The table below lists the surface energy, electron affinity, band gap and mean nearest-neighbour distance of 12 films that contain tellurium, all calculated with PBEsol in the unnamed plane-wave code.

```
crystal           crystal structure    film  surface energy (J/m²)  electron affinity (eV)  band gap (eV)  mean nearest-neighbour distance (Å)
WTeO6(10-10)                    R-3   4.4 Å                    0.6                   7.585          1.149                                1.840
TeO2(101)                  P4_12_12  12.2 Å                    0.4                   3.550          2.576                                1.908
Mg2Zn4Te3S3(010)                 Cm  12.4 Å                    0.2                   3.694          1.767                                2.388
Sc2TeS2(010)                   Immm  10.1 Å                    0.4                   4.338          1.141                                2.548
Ag2HgSiTe4(100)               I-42m  12.6 Å                    0.4                   4.525          0.877                                2.595
Ge3SnTe2Se2(010)                 Cm   6.2 Å                    0.4                   4.180          0.506                                2.596
Zn2CdTe3(100)                 I-4m2  11.0 Å                    0.3                   3.656          1.486                                2.633
Ag2SnTe2Se(010)              Cmc2_1  13.4 Å                    0.2                   4.489          0.320                                2.639
Ge2SnTe2Se(010)                  Cm   8.3 Å                    0.3                   4.098          0.601                                2.715
Cd4HgTe5(100)                   I-4  10.3 Å                    0.5                   4.167          0.989                                2.717
MgCdTe2(11-20)                 P3m1   4.6 Å                    0.3                   3.203          2.611                                2.732
Cs2TeCl6(111)                 Fm-3m  12.1 Å                    0.1                   3.419          2.655                                2.780
```

The largest electron affinity in the table belongs to WTeO6(10-10) (7.585 eV). The smallest electron affinity belongs to MgCdTe2(11-20) (3.203 eV). On the whole, electron affinity and band gap pull in opposite directions here: where the electron affinity is larger, the band gap is usually smaller. Exceptions exist. For WTeO6(10-10), the electron affinity is 7.585 eV and the band gap 1.149 eV, for Ge3SnTe2Se2(010) they are 4.180 eV and 0.506 eV, so the electron affinity of WTeO6(10-10) is larger while its band gap is larger. Likewise, the electron affinity of Sc2TeS2(010) (4.338 eV) is larger than that of Ge2SnTe2Se(010) (4.098 eV), yet the band gap of Sc2TeS2(010) is larger, at 1.141 eV against 0.601 eV.